**Results for crystals with the rock-salt structure: lattice parameter a, maximum zone-centre phonon frequency without LO shift, formation energy and density**

For 16 crystals with the rock-salt structure, the lattice parameter a, maximum zone-centre phonon frequency without LO shift, formation energy and density were calculated in SevenNet at the SevenNet-0 level and are listed in the table.

```
crystal,a (Å),"max. phonon at Γ, no LO shift (cm⁻¹)",formation energy (eV/atom),density (g/cm³)
InN,4.711,267.3,0.25,8.18
MoN,4.355,302.2,-0.20,8.84
PbTe,6.567,48.5,-0.44,7.85
NbC,4.505,382.6,-0.52,7.62
TaC,4.485,353.3,-0.64,14.21
TaN,4.422,406.8,-0.90,14.98
NbN,4.452,411.7,-0.91,8.05
CdO,4.784,237.9,-1.05,7.79
ZnO,4.335,217.3,-1.34,6.64
LaN,5.306,86.4,-1.38,6.80
ZrN,4.616,333.8,-1.71,7.11
YN,4.920,238.8,-1.73,5.74
TmN,4.816,250.8,-1.87,10.88
NaCl,5.688,148.5,-1.88,2.11
ScN,4.512,217.5,-1.95,4.26
MgO,4.255,326.4,-2.73,3.48
```

The highest density in the table belongs to TaN (14.98 g/cm³), the lowest to NaCl (2.11 g/cm³). The density and the formation energy tend to rise together: where the density is higher, the formation energy is usually higher. The tendency does not hold for TmN and NbC. With a density of 10.88 g/cm³ against 7.62 g/cm³, TmN still has a formation energy of -1.87 eV/atom, which is lower than the -0.52 eV/atom of NbC. The series ScN 4.26 g/cm³, YN 5.74 g/cm³, LaN 6.80 g/cm³ shows the density increasing with each heavier element of the group.